### Calculation of outward shift of the neighbours and maximum shift of a host atom for indium vacancies

Below, 9 indium vacancies are listed together with their outward shift of the neighbours and maximum shift of a host atom, which were obtained from PET-OMat-S+D3(BJ) calculations in UPET 0.3.1.

| crystal | crystal structure | defect | mean outward shift of neighbours (Å) | max. shift of a host atom (Å) |
|---|---|---|---|---|
| GaInSe2 | P-6m2 | In vacancy, cell of 31 atoms | -0.809 | 1.34 |
| In4Se3S | P3m1 | In vacancy (site 1 of 4), cell of 31 atoms | -0.783 | 1.35 |
| InTe | P6_3/mmc | In vacancy, cell of 31 atoms | -0.758 | 1.34 |
| InAlSb2 | P-4m2 | In vacancy, cell of 31 atoms | -0.475 | 0.50 |
| Al3In2As5 | R3m | In vacancy (site 2 of 2), cell of 29 atoms | -0.438 | 0.49 |
| InCuSn2P4 | I-4 | In vacancy, cell of 31 atoms | -0.355 | 0.36 |
| GaIn6As5P2 | R3m | In vacancy (site 4 of 6), cell of 41 atoms | -0.311 | 0.63 |
| GaIn2P3 | P3m1 | In vacancy (site 1 of 2), cell of 23 atoms | -0.251 | 0.28 |
| Sc2AlIn2N5 | R3m | In vacancy (site 2 of 2), cell of 39 atoms | 0.090 | 0.11 |

Crystals with a larger maximum shift of a host atom tend to have a smaller outward shift of the neighbours. This tendency is not followed by the In vacancy in GaIn6As5P2 and the In vacancy in Al3In2As5. Although the In vacancy in GaIn6As5P2 has the larger maximum shift of a host atom (0.63 Å, compared with 0.49 Å for the In vacancy in Al3In2As5), its outward shift of the neighbours of -0.311 Å is larger than the -0.438 Å of the In vacancy in Al3In2As5.